### Calculated elastic constant C44, elastic constant C33 and maximum zone-centre phonon frequency without LO shift of crystals that contain cobalt

The following table summarizes the elastic constant C44, elastic constant C33 and maximum zone-centre phonon frequency without LO shift of 9 crystals that contain cobalt, as calculated with SevenNet at the SevenNet-0 level. No calculation is involved in the mean atomic mass, which is fixed by the formula of each compound.

| crystal | structure | C44 (GPa) | C33 (GPa) | mean atomic mass (u) | max. phonon at Γ, no LO shift (cm⁻¹) |
|---|---|---|---|---|---|
| Al6CoNi2 | P-3m1 | 45 | 183 | 37.6 | 291 |
| Al5CoNi4 | P4/mmm | 74 | 204 | 42.9 | 313 |
| InCo4P | P-6m2 | 2 | 322 | 63.6 | 304 |
| Ti2CoNi2Si4 | P3m1 | 2 | 203 | 42.7 | 337 |
| InCo4Bi | P-6m2 | 10 | 248 | 93.3 | 204 |
| Ti2Ta2Co5Ni | P4/mmm | 51 | 214 | 81.1 | 218 |
| CoAg2 | CdI2 type | 17 | 120 | 91.6 | 199 |
| Fe2Co3Pt3 | P-4m2 | 52 | 240 | 109.2 | 188 |
| MgCoNi2C | P4/mmm | 22 | 243 | 42.5 | 462 |

In most cases, the maximum zone-centre phonon frequency without LO shift is lower where the mean atomic mass is higher. This tendency does not hold for Al5CoNi4 and Al6CoNi2. Although Al5CoNi4 has the higher mean atomic mass of the two (42.9 u against 37.6 u), its maximum zone-centre phonon frequency without LO shift, 313 cm⁻¹, is higher than that of Al6CoNi2, 291 cm⁻¹. Although Al5CoNi4 and MgCoNi2C have nearly equal values of the mean atomic mass, 42.9 u and 42.5 u, the maximum zone-centre phonon frequency without LO shift is 313 cm⁻¹ for Al5CoNi4 and 462 cm⁻¹ for MgCoNi2C.